### Computed Young's modulus, elastic constant C44 and elastic constant C12 for crystals of space group Fm-3m

We collect here the Young's modulus, elastic constant C44 and elastic constant C12 of 13 crystals of space group Fm-3m. MACE-MPA-0 calculations in MACE 0.3.16 provide every value.

| crystal | Young's modulus (GPa) | C44 (GPa) | C12 (GPa) |
|---|---|---|---|
| Nb6AlSnC2 | 159.22 | 49 | 129.1 |
| FeRuPb2O6 | 149.82 | 54 | 126.8 |
| ZrRuPb2O6 | 146.14 | 40 | 106.1 |
| La2ScAlO6 | 233.23 | 79 | 104.3 |
| NaZr2BiO6 | 165.36 | 42 | 89.5 |
| K2NbVO6 | 261.55 | 93 | 84.0 |
| Cd6Mo | 89.74 | 44 | 60.6 |
| Sc6Al2O | 111.32 | 59 | 51.8 |
| Mg7Ta | 63.39 | 45 | 44.8 |
| Mg7Nb | 57.25 | 43 | 43.7 |
| ZrCoF6 | 71.09 | 14 | 40.6 |
| Mg7V | 51.27 | 35 | 35.6 |
| NaCd3 | 24.78 | 24 | 26.6 |

The elastic constant C12 and the Young's modulus mostly rise together in this table. FeRuPb2O6 and K2NbVO6 run against this trend: FeRuPb2O6 has the higher elastic constant C12 (126.8 GPa against 84.0 GPa), yet its Young's modulus is lower, 149.82 GPa against 261.55 GPa. A mean Young's modulus of 177.90 GPa characterizes the 6 crystals that contain oxygen, while the remaining crystals average 73.82 GPa.